Using r2SCAN in GPAW, the effective hole mass and band gap were calculated for 10 crystals of 5 elements, and the results are tabulated below.

| crystal | structure | hole mass (mₑ) | band gap (eV) |
|---|---|---|---|
| HfSiGePbO8 | P-1 | 1.7 | 1.8 |
| CsKLaAgCl6 | F-43m | 0.9 | 4.0 |
| Cs2SnPbBr4Cl2 | I4/mmm | 0.1 | 1.3 |
| MgCdGeSnO6 | R3 | 1.9 | 2.3 |
| Al2GaIn2SbAs4 | Cm | 0.1 | 0.9 |
| Na3Ta2NbB2O12 | Amm2 | 2.0 | 2.9 |
| BaZrTiSnO6 | P4mm | 0.7 | 1.5 |
| VPb2Se2ClO8 | P2_1 | 3.8 | 1.5 |
| Mg2Zn2Cd4Te5Se3 | Pm | 0.3 | 1.2 |
| CsKAgSbCl6 | F-43m | 0.4 | 1.6 |

The band gap of CsKLaAgCl6 is the largest in the table, at 4.0 eV, and that of Al2GaIn2SbAs4 the smallest, at 0.9 eV. The effective hole mass and the band gap broadly move together: crystals with a larger effective hole mass generally have a larger band gap. For VPb2Se2ClO8 and CsKLaAgCl6 the order is different: VPb2Se2ClO8 has the larger effective hole mass (3.8 mₑ versus 0.9 mₑ), while its band gap (1.5 eV) is smaller than that of CsKLaAgCl6 (4.0 eV).

Not all of these crystals need be makeable, as calculations of this kind do not show that, and some exist only on paper.